Crystals that contain manganese: calculated maximum atomic spin moment and mean nearest-neighbour distance

The table lists the maximum atomic spin moment and mean nearest-neighbour distance of 13 crystals that contain manganese, calculated with rVV10 in the unnamed code. Mean atomic masses are given for reference and were obtained from the formulae, not from the calculations.

| crystal | max. spin moment of an atom (μB) | mean nearest-neighbour distance (Å) | mean atomic mass (u) |
|---|---|---|---|
| MnI2 (C2/m) | 4.40 | 2.910 | 103 |
| MnBr2 (R-3m) | 4.38 | 2.702 | 72 |
| MnIr (P4/mmm) | 2.18 | 2.646 | 124 |
| MnPbCl6 (Pmma) | 3.59 | 2.597 | 59 |
| MnFeCl4 (C2/m) | 4.34 | 2.508 | 42 |
| Ti2MnSe2S4 (P3m1) | 2.80 | 2.444 | 49 |
| MnSbS3 (R-3) | 2.53 | 2.425 | 55 |
| MnCl2 (P4/mmm) | 4.02 | 2.376 | 42 |
| MnCl3 (R3) | 4.11 | 2.325 | 40 |
| MnBrN (P-6m2) | 4.30 | 2.129 | 50 |
| MnAlCl2O2 (Pmm2) | 3.20 | 2.060 | 31 |
| MnSb2F12 (P-1) | 4.15 | 1.950 | 35 |
| MnH2O2 (C2/m) | 4.17 | 1.223 | 18 |

For the crystals listed, the mean nearest-neighbour distance shows no clear dependence on the maximum atomic spin moment. Although the maximum atomic spin moment is almost equal for MnSb2F12 and MnH2O2 (4.15 μB against 4.17 μB), the mean nearest-neighbour distance differs clearly, at 1.950 Å and 1.223 Å.